## Table of Debye temperature and estimated Vickers hardness for crystals that contain indium

The Debye temperature and estimated Vickers hardness shown here for 11 crystals that contain indium come from PET-MAD-S 1.6 calculations run in UPET.

| crystal | structure | elastic Debye temperature (K) | estimated Vickers hardness (GPa) |
|---|---|---|---|
| In4AsN3 | P-43m | 318.7 | 6.25 |
| Al2GaIn2P5 | R3m | 378.6 | 5.89 |
| GaIn2P3 | I-4m2 | 329.1 | 5.62 |
| InSiP | R3m | 349.1 | 5.61 |
| AlIn2As2N | I-4m2 | 311.2 | 5.51 |
| Ga2In2SbAs2P | Pm | 270.5 | 4.72 |
| In3AsP2 | Imm2 | 262.5 | 4.20 |
| AlInSbAs | P3m1 | 247.1 | 3.82 |
| Ga3In2Sb5 | Imm2 | 222.8 | 3.78 |
| GaInSb2 | P-4m2 | 216.8 | 3.62 |
| GaInSb2 | F-43m | 215.5 | 3.57 |

Crystals with a higher Debye temperature mostly have a higher estimated Vickers hardness as well. Compared with In4AsN3, InSiP has the higher Debye temperature (349.1 K against 318.7 K), yet its estimated Vickers hardness, at 5.61 GPa against 6.25 GPa, is lower.

As with all such calculations, the results say nothing about whether every crystal here can be made, and some are only on paper.